### Calculated volume per atom and elastic constant C33 of crystals that contain tantalum

We calculated the volume per atom and elastic constant C33 of 9 crystals that contain tantalum with MACE-MPA-0, using MACE, and collected the results in this table.

| crystal | volume per atom (Å³) | C33 (GPa) |
|---|---|---|
| Na2TaNbS6 (R3) | 22.2 | 64 |
| TiTaVC (R3m) | 13.9 | 283 |
| TaNb2VC3 (R3m) | 11.9 | 326 |
| HfTaNb2N4 (R-3m) | 11.2 | 347 |
| Ta3Co7Mo3 (R3m) | 13.1 | 390 |
| TaNbN (P3m1) | 13.4 | 454 |
| YTaN2 (P6_3/mmc) | 12.0 | 458 |
| Ta5Nb5N12 (P321) | 11.3 | 482 |
| TaCrMo2N4 (P-6m2) | 9.9 | 679 |

In most cases, the crystals with a larger volume per atom show a lower elastic constant C33. TaNbN and TaNb2VC3 go against the trend. With 13.4 Å³ against 11.9 Å³, TaNbN has the larger volume per atom, yet its elastic constant C33 of 454 GPa is higher than the 326 GPa of TaNb2VC3. A further case is YTaN2 compared with HfTaNb2N4. With 12.0 Å³ against 11.2 Å³, the volume per atom of YTaN2 is larger, yet its elastic constant C33 is higher: 458 GPa for YTaN2 and 347 GPa for HfTaNb2N4. TaCrMo2N4 comes out on top for elastic constant C33 with 679 GPa, while Na2TaNbS6 sits at the bottom with 64 GPa.